I ran BLYP calculations in SIESTA 5.4.2 for 9 crystals of three elements, and the table gives the resulting Fermi velocity and net spin moment per atom. The crystal structures had been relaxed with PBEsol before these calculations.

| crystal | structure | mean Fermi velocity (×10⁵ m/s) | net moment per atom (μB) |
|---|---|---|---|
| Fe2CoPt | Pmmm | 3.1 | 1.82 |
| Fe2PdPt | Pmmm | 4.5 | 1.62 |
| Fe2NiPt | Pmmm | 4.3 | 1.61 |
| FeCoPt2 | Pmmm | 3.1 | 1.37 |
| CoNiPd2 | P3m1 | 2.8 | 0.77 |
| TiFeSb | half-Heusler | 2.1 | 0.32 |
| V2MnFe | P4/mmm | 2.6 | 0.14 |
| TiCu2Au | P4/mmm | 2.7 | 0.13 |
| Ti2CoCu | P4/mmm | 2.3 | 0.06 |

Crystals with a higher Fermi velocity mostly had a larger net spin moment per atom as well. This did not hold for TiCu2Au compared with TiFeSb. With a higher Fermi velocity of 2.7 ×10⁵ m/s against 2.1 ×10⁵ m/s, TiCu2Au still had a smaller net spin moment per atom, 0.13 μB against 0.32 μB. Averaged over the 4 crystals that contain platinum, the net spin moment per atom was 1.60 μB. For the others the mean was 0.28 μB. In terms of net spin moment per atom, Fe2CoPt was at the top with 1.82 μB and Ti2CoCu at the bottom with 0.06 μB.